For 15 crystals that contain oxygen, the density and volume per atom were calculated with PET-MAD-S 1.6 using UPET 0.3.1. The results are given below. The column of mean atomic mass follows from composition alone.

| crystal | structure | density (g/cm³) | volume per atom (Å³) | mean atomic mass (u) |
|---|---|---|---|---|
| Li4ZrS3O | Cmc2_1 | 2.431 | 17.543 | 25.7 |
| BaW2O6 | C2/m | 7.319 | 15.151 | 66.8 |
| MgScGaO4 | R3m | 4.285 | 11.237 | 29.0 |
| ZrSnPb2O6 | P4/mmm | 8.561 | 13.972 | 72.0 |
| TiWO5 | Cc | 6.498 | 11.379 | 44.5 |
| KWO3 | cubic perovskite | 7.414 | 12.136 | 54.2 |
| LiMoO3 | R-3c | 4.931 | 10.163 | 30.2 |
| K2TaNbO6 | Fm-3m | 5.819 | 12.785 | 44.8 |
| YTaO4 | P2/c | 7.540 | 12.254 | 55.6 |
| Zr2N2O | Pnma | 6.686 | 11.248 | 45.3 |
| ZrHfNb2O8 | Pmm2 | 7.468 | 10.813 | 48.6 |
| Lu4S5O | C2 | 6.736 | 21.599 | 87.6 |
| BaSrZrSnO6 | F-43m | 6.226 | 14.158 | 53.1 |
| Al2O3 | R-3m | 1.413 | 23.959 | 20.4 |
| Li2O | Pn-3m | 1.405 | 11.768 | 10.0 |

As a rule, though with exceptions, the crystals with a higher mean atomic mass also have a higher density. The tendency does not hold for Lu4S5O and YTaO4. The mean atomic mass of Lu4S5O is higher, 87.6 u against 55.6 u, but its density, 6.736 g/cm³, is lower than that of YTaO4, 7.540 g/cm³. The lower density of Lu4S5O compared with YTaO4, despite its heavier atoms, follows from the larger volume per atom: 21.599 Å³ for Lu4S5O and 12.254 Å³ for YTaO4. ZrSnPb2O6 shows the highest density, 8.561 g/cm³, while Li2O shows the lowest density, 1.405 g/cm³. The 3 crystals that contain lithium have a mean density of 2.922 g/cm³, the others one of 6.330 g/cm³.